# Computed effective electron mass, density and maximum zone-centre phonon frequency without LO shift of crystals of space group C2/m

Listed below are 6 crystals of space group C2/m. For each, the effective electron mass, density and maximum zone-centre phonon frequency without LO shift were calculated with PBEsol, using VASP.

```
crystal   electron mass (mₑ)  density (g/cm³)  max. phonon at Γ, no LO shift (cm⁻¹)
KHgTe                   0.17            5.849                                 133.3
Mg5ZnS6                 0.38            3.067                                 380.1
KHgSe                   0.24            5.843                                 150.4
LuGaO3                  0.34            8.100                                 701.6
Sc2Ge2O7                0.59            4.210                                 992.3
KHgS                    0.34            5.467                                 217.9
```

The highest maximum zone-centre phonon frequency without LO shift in the table belongs to Sc2Ge2O7, at 992.3 cm⁻¹. The lowest belongs to KHgTe, at 133.3 cm⁻¹. A larger effective electron mass tends to go with a higher maximum zone-centre phonon frequency without LO shift. The rule does not hold for every pair. Mg5ZnS6 and LuGaO3 form an exception. The effective electron mass of Mg5ZnS6 is 0.38 mₑ, against 0.34 mₑ for LuGaO3. The maximum zone-centre phonon frequency without LO shift of Mg5ZnS6 is 380.1 cm⁻¹, which is lower than the 701.6 cm⁻¹ of LuGaO3. In the series KHgS 217.9 cm⁻¹, KHgSe 150.4 cm⁻¹, KHgTe 133.3 cm⁻¹, only one element changes, moving down its group. The maximum zone-centre phonon frequency without LO shift decreases every time.